## Crystals that contain hafnium: band gaps

The table lists the band gaps of 8 crystals that contain hafnium, calculated with WC in FLEUR. Input structures were relaxed with r2SCAN in a separate step. Unlike the other columns, the mean atomic mass follows from the chemical formula rather than from calculation.

| crystal | mean atomic mass (u) | band gap (eV) |
|---|---|---|
| Sr2HfGeO6 (Fm-3m) | 52.2 | 4.5 |
| Sr2HfSnO6 (Fm-3m) | 56.8 | 4.0 |
| ZrHf2TiO8 (Cm) | 52.0 | 2.9 |
| Sr2HfPbO6 (Fm-3m) | 65.7 | 2.6 |
| HfTiGe2O6 (Fm-3m) | 46.8 | 1.7 |
| ZrHf2TiN4 (C2/m) | 69.0 | 0.0 |
| ScHfW2Mo2 (Imm2) | 130.5 | 0.0 |
| ZrHfN (Pm) | 94.6 | 0.0 |

- A higher mean atomic mass is mostly accompanied by a smaller band gap.
- For Sr2HfSnO6 and HfTiGe2O6 the trend does not hold: Sr2HfSnO6 has the higher mean atomic mass (56.8 u, 46.8 u for HfTiGe2O6), and its band gap of 4.0 eV is larger than the 1.7 eV of HfTiGe2O6.
- Moving down the group, the band gap drops without interruption (Sr2HfGeO6 4.5 eV, Sr2HfSnO6 4.0 eV, Sr2HfPbO6 2.6 eV).